### Computed electron affinity and mean nearest-neighbour distance across films that contain sulfur

The calculations used PBE in the unnamed code and cover 12 films that contain sulfur. For each, the table gives the electron affinity and mean nearest-neighbour distance.

```
crystal            crystal structure    film  electron affinity (eV)  mean nearest-neighbour distance (Å)
Hg3TeS2(11-20)                  P3m1   4.4 Å                    4.18                               2.5547
Mg3HgSeS3(11-20)                P3m1   4.1 Å                    3.51                               2.4797
Cd5Se2S3(010)                     Cm   6.4 Å                    4.17                               2.5335
Zn2Cd3S5(010)                     Cm   6.0 Å                    4.00                               2.3892
BeS(110)                 zinc blende  15.5 Å                    3.69                               2.0811
ZnBe3TeSe2S(010)                  Cm  11.4 Å                    4.14                               2.2072
Zn4Te2SeS(010)                    Cm   8.3 Å                    3.63                               2.4258
Zn2SeS(11-20)                   P3m1   7.9 Å                    3.73                               2.3432
Cd2Hg2SeS3(11-20)               P3m1  10.7 Å                    4.37                               2.5004
PbS(001)                   rock salt  12.1 Å                    3.14                               2.7451
AuPS4(100)                       I-4  16.4 Å                    5.42                               2.1218
Mg5TeSe3S(100)                  Imm2   8.6 Å                    3.44                               2.5290
```

The data give no clear sign that the mean nearest-neighbour distance depends on the electron affinity. The largest electron affinity in the table belongs to AuPS4(100), at 5.42 eV, and the smallest electron affinity to PbS(001), at 3.14 eV.